The following table gives calculated values of basal-plane Drude plasma energy and density of states near the Fermi level for 9 crystals that contain platinum. All values were obtained with PBEsol in VASP.

| crystal | structure | basal-plane Drude plasma energy (eV) | DOS within 0.2 eV of the Fermi level (states/eV per atom) |
|---|---|---|---|
| PtIr | WC type | 7.170 | 1.684 |
| Cu2Pt | CdI2 type | 7.712 | 0.346 |
| PtRu | WC type | 6.876 | 1.349 |
| InPt2Ir | P4/mmm | 5.997 | 0.720 |
| Ta2Al3Pt | R-3m | 3.773 | 0.437 |
| LaGa3Pt | I4mm | 4.711 | 0.452 |
| PdPtSn2 | P-3m1 | 7.930 | 0.405 |
| PtRh3 | I4/mmm | 9.136 | 1.456 |
| AgPt2 | I4/mmm | 6.651 | 1.200 |

The table offers no clear connection between the basal-plane Drude plasma energy of a crystal and its density of states near the Fermi level. Within this set, the highest density of states near the Fermi level belongs to PtIr (1.684 states/eV per atom), while the lowest density of states near the Fermi level is found for Cu2Pt (0.346 states/eV per atom).